Mean nearest-neighbour distance, band gap and density of crystals of space group Imma

The table below gives the mean nearest-neighbour distance, band gap and density of 11 crystals of space group Imma, calculated with PBEsol in Quantum ESPRESSO 7.5. The mean atomic mass is not a calculated result but follows directly from the chemical formula.

```json
[
  {"crystal": "AlGaO3", "mean nearest-neighbour distance (Å)": 1.85, "band gap (eV)": 2.00, "mean atomic mass (u)": 28.94, "density (g/cm³)": 5.24},
  {"crystal": "MgAlInO4", "mean nearest-neighbour distance (Å)": 1.98, "band gap (eV)": 2.67, "mean atomic mass (u)": 32.87, "density (g/cm³)": 4.90},
  {"crystal": "SrZrO3", "mean nearest-neighbour distance (Å)": 2.17, "band gap (eV)": 3.60, "mean atomic mass (u)": 45.37, "density (g/cm³)": 5.50},
  {"crystal": "TiSnS4", "mean nearest-neighbour distance (Å)": 2.45, "band gap (eV)": 0.00, "mean atomic mass (u)": 49.14, "density (g/cm³)": 3.84},
  {"crystal": "Ge4C", "mean nearest-neighbour distance (Å)": 2.26, "band gap (eV)": 0.00, "mean atomic mass (u)": 60.51, "density (g/cm³)": 5.46},
  {"crystal": "TiRu", "mean nearest-neighbour distance (Å)": 2.59, "band gap (eV)": 0.00, "mean atomic mass (u)": 74.47, "density (g/cm³)": 8.67},
  {"crystal": "TiVRe", "mean nearest-neighbour distance (Å)": 2.65, "band gap (eV)": 0.00, "mean atomic mass (u)": 95.01, "density (g/cm³)": 10.48},
  {"crystal": "ZrVRe", "mean nearest-neighbour distance (Å)": 2.74, "band gap (eV)": 0.00, "mean atomic mass (u)": 109.46, "density (g/cm³)": 11.02},
  {"crystal": "Pb4SeS3", "mean nearest-neighbour distance (Å)": 2.94, "band gap (eV)": 0.17, "mean atomic mass (u)": 125.49, "density (g/cm³)": 7.91},
  {"crystal": "HfVRe", "mean nearest-neighbour distance (Å)": 2.73, "band gap (eV)": 0.00, "mean atomic mass (u)": 138.55, "density (g/cm³)": 14.18},
  {"crystal": "CdPb3Te4", "mean nearest-neighbour distance (Å)": 3.07, "band gap (eV)": 0.00, "mean atomic mass (u)": 155.55, "density (g/cm³)": 8.11}
]
```

The density and the mean atomic mass broadly rise together: entries whose density is higher mostly have a mean atomic mass that is higher too. An exception is ZrVRe compared with CdPb3Te4: although the density of ZrVRe is higher (11.02 g/cm³ against 8.11 g/cm³), its mean atomic mass is lower (109.46 u against 155.55 u).

CdPb3Te4 has heavier atoms than ZrVRe, yet each occupies 31.838 Å³ on average against 16.501 Å³. This larger volume per atom accounts for its lower density. Likewise, AlGaO3 has a higher density than TiSnS4 (5.24 g/cm³ and 3.84 g/cm³ respectively), whereas its mean atomic mass, at 28.94 u, is lower than that of TiSnS4, at 49.14 u. The lower density of TiSnS4 compared with AlGaO3, despite its heavier atoms, is explained by its volume per atom: 21.258 Å³, as opposed to 9.165 Å³. Moving down the group within the series TiVRe 10.48 g/cm³, ZrVRe 11.02 g/cm³, HfVRe 14.18 g/cm³, the density goes up each time. At 14.18 g/cm³, the density of HfVRe exceeds that of every other entry, and at 3.84 g/cm³, the density of TiSnS4 is below all the rest. Splitting the table, the 3 entries that contain vanadium average 11.89 g/cm³ in density, compared with 6.20 g/cm³ for the others.